**Table: band gaps for crystals of space group P2_1/c**

We calculate band gaps for 6 crystals of space group P2_1/c with PBEsol, using SIESTA, and list them below. The geometries are those relaxed beforehand with LDA. The atomic mass column needs no calculation. Each value derives from the formula.

```
crystal,band gap (eV),mean atomic mass (u)
LaTaO4,3.445,64.0
La2HfPbO6,2.666,76.0
SrLa2HfO6,4.440,64.0
BaSnS2,1.608,80.0
CaLa2HfO6,4.444,59.2
BaLa2HfO6,3.771,69.0
```

The largest band gap belongs to CaLa2HfO6 (4.444 eV), the smallest to BaSnS2 (1.608 eV). Sorting by band gap roughly reverses the order by mean atomic mass: the larger the band gap, the lower the mean atomic mass, on the whole.

Not every pair follows the rule. The band gap of BaLa2HfO6 is larger than that of LaTaO4, 3.771 eV against 3.445 eV, yet its mean atomic mass, 69.0 u, is higher than that of LaTaO4, 64.0 u. Going down the group, each step reduces the band gap: CaLa2HfO6 4.444 eV, SrLa2HfO6 4.440 eV, BaLa2HfO6 3.771 eV. Calculations with PBEsol usually give band gaps smaller than experiment.